Table of band gaps for crystals that contain oxygen

10 crystals that contain oxygen. Columns: band gaps. Values calculated with PBE, run in ABINIT. Before the runs, all structures had been relaxed with PBEsol. Mean atomic mass is not a calculated result. It follows from the formula.

```
crystal,structure,mean atomic mass (u),band gap (eV)
HfHgO3,R-3c,85.4,1.5
IrO2,I4_1/amd,74.7,0.0
ZrSnPb2O6,R3m,72.0,3.0
Ba2NbVO6,P4/mmm,51.5,0.0
SnO2,I4_1/amd,50.2,1.6
ZnGeO2,Pmc2_1,42.5,2.2
MgZnO2,R-3m,30.4,2.7
TiSi3O8,C2/m,21.7,1.8
Al2O3,R-3c,20.4,6.1
SiO2,P3_121,20.0,5.8
```

In most rows a larger band gap goes with a lower mean atomic mass. ZrSnPb2O6 and TiSi3O8 go against the trend. Band gap: 3.0 eV and 1.8 eV. Mean atomic mass: 72.0 u and 21.7 u, so the mean atomic mass of ZrSnPb2O6 is higher.